**Density of states near the Fermi level and formation energy for a set of crystals of three elements**

In this exercise we work with 20 crystals of three elements, whose density of states near the Fermi level and formation energy were computed at the PBEsol level in VASP. Keep in mind that the mean atomic mass follows from the formula alone.

```
crystal    structure  DOS within 0.2 eV of the Fermi level (states/eV per atom)  mean atomic mass (u)  formation energy (eV/atom)
Al5Rh4Ir        P4/m                                                       0.27                    74                       -1.07
LiSbS2          Pmmm                                                       0.38                    48                       -0.44
Sc2ZnAl      Heusler                                                       0.61                    46                       -0.43
Si3SnC4          R3m                                                       0.18                    31                        0.88
NdCo2Ge2      I4/mmm                                                       1.41                    81                       -0.62
CaHg2As2      I4/mmm                                                       0.41                   118                       -0.30
Zn3Co3As2       Pmm2                                                       0.60                    65                        0.05
In2Co3P2        R-3m                                                       0.94                    67                       -0.18
Hf2CS       P6_3/mmc                                                       0.15                   100                       -1.47
Ta3SiC4        P-43m                                                       0.54                    77                        0.14
LuTiGe        P4/nmm                                                       0.85                    98                       -0.75
Au3PdSn4        P2/m                                                       0.33                   147                       -0.30
YSc2N3        I4/mmm                                                       0.03                    37                       -1.96
La2InRh2      P4/mbm                                                       0.61                   120                       -0.69
Ti4MoN5         C2/m                                                       0.38                    36                       -1.66
In2Co3O2        R-3m                                                       0.82                    63                       -0.55
ZrNbSi2         Pmmm                                                       0.57                    60                       -0.50
AlCu2Pt          R3m                                                       0.24                    87                       -0.42
Al2CoIr         Pmma                                                       0.43                    76                       -0.59
Ge4SnPb         P3m1                                                       0.13                   103                        0.15
```

- No clear connection between formation energy and mean atomic mass can be read from these values.
- At the top of the range stands Si3SnC4, with a formation energy of 0.88 eV/atom. At the bottom stands YSc2N3, with -1.96 eV/atom.
- If only the 3 crystals that contain tin are taken, the mean formation energy is 0.24 eV/atom. Without them it is -0.67 eV/atom.